Band gaps of crystals that contain scandium

For this part of the report we calculated the band gaps of 6 crystals that contain scandium using PBE0 in Quantum ESPRESSO, and the results are collected in the table. The structures we used were relaxed beforehand with a different method, PBEsol. The mean atomic mass column is simply worked out from each formula.

| crystal | structure | band gap (eV) | mean atomic mass (u) |
|---|---|---|---|
| LuScO3 | I4/mcm | 3.63 | 53.6 |
| LaScO3 | P3m1 | 5.92 | 46.4 |
| Sc2TaNbO8 | P2 | 5.96 | 41.0 |
| Y2ScAlO6 | R-3 | 6.94 | 34.6 |
| LaScAl2O6 | R32 | 6.34 | 33.4 |
| KScO2 | R-3m | 6.14 | 29.0 |

Crystals with a larger band gap mostly have a lower mean atomic mass. This does not hold for Y2ScAlO6 and KScO2, though: the band gap of Y2ScAlO6 is larger (6.94 eV compared with 6.14 eV), yet its mean atomic mass is higher than that of KScO2 (34.6 u compared with 29.0 u). The largest band gap we found belongs to Y2ScAlO6, at 6.94 eV. The smallest belongs to LuScO3, at 3.63 eV. One limitation is that calculations like this say nothing about whether each crystal can be made. Some are so far only on paper.